We calculated the layer spacing and mean nearest-neighbour distance of 14 sheets that contain chlorine with PET-MAD-S 1.6+D3(BJ) as implemented in UPET 0.3.1, and the table that follows reports the values obtained.

```
crystal          form  layer spacing (Å)  mean nearest-neighbour distance (Å)
In2BrClO2    2 layers              8.317                                 2.29
Re3Se4Cl     2 layers              8.058                                 2.47
Re3S4Cl      2 layers              7.901                                 2.38
Bi2BrClO2    2 layers              7.839                                 2.58
AgBiAsCl     2 layers              7.309                                 2.69
GaTeCl       2 layers              7.262                                 2.33
Li2Mo6P3Cl3  2 layers              7.146                                 2.52
NbS2Cl2      2 layers              6.205                                 2.33
CaCl2O4      2 layers              6.174                                 1.70
LuYCl6       4 layers              5.973                                 2.59
MgCl2        2 layers              5.872                                 2.50
CdCl2        2 layers              5.865                                 2.64
AlGaCl6      2 layers              5.830                                 2.33
AlCl3        4 layers              5.804                                 2.32
```

- Comparing the layer spacing with the mean nearest-neighbour distance, we find no consistent pattern in these data.
- Although the layer spacing is almost identical for NbS2Cl2 (6.205 Å) and CaCl2O4 (6.174 Å), their mean nearest-neighbour distance differs markedly, at 2.33 Å against 1.70 Å.
- The mean nearest-neighbour distance spans a range from 1.70 Å for CaCl2O4 up to 2.69 Å for AgBiAsCl.